## A table of band gap, effective electron mass and effective hole mass for crystals that contain sulfur

The table below lists the band gap, effective electron mass and effective hole mass of 11 crystals that contain sulfur, all calculated with LDA in GPAW. All calculations start from crystal structures relaxed with HSE06.

```
crystal,structure,band gap (eV),electron mass (mₑ),hole mass (mₑ)
ZnGa2CdCu2S6,P1,0.30,0.09,0.27
ZnGaCuS3,Cm,0.41,0.12,0.36
Cu2HgSiS4,I-42m,0.43,0.12,0.35
BeAg2SnS4,I-4,0.85,0.15,0.44
Mg5HgSe2S4,P3m1,1.16,0.20,0.45
SrAu2SiS4,I222,1.21,0.32,0.58
CaAu2SiS4,I222,1.51,0.40,0.59
Au2SiPbS4,I222,1.54,0.54,0.74
BaW2S6,C2/m,0.49,0.57,0.57
ScCuS2,R-3m,1.07,0.69,0.46
Sc2TeS2,Immm,0.75,0.75,0.25
```

Of all the crystals in the table, Au2SiPbS4 has the largest band gap at 1.54 eV, while ZnGa2CdCu2S6 has the smallest band gap at 0.30 eV. As a rule of thumb, the band gap tends to be larger where the effective hole mass is larger. There are exceptions. ZnGaCuS3 goes against this: its effective hole mass is larger than that of Sc2TeS2 (0.36 mₑ against 0.25 mₑ), yet its band gap is smaller (0.41 eV against 0.75 eV). The 3 crystals that contain gold have a mean band gap of 1.42 eV. The others average 0.68 eV. SrAu2SiS4 and BaW2S6 are almost twins in effective hole mass (0.58 mₑ and 0.57 mₑ) but not in band gap, where they reach 1.21 eV and 0.49 eV.

With LDA, calculated band gaps tend to come out smaller than the measured values. Not all of these crystals are known to be makeable. Calculations like these cannot show that, and some of the crystals exist only on paper.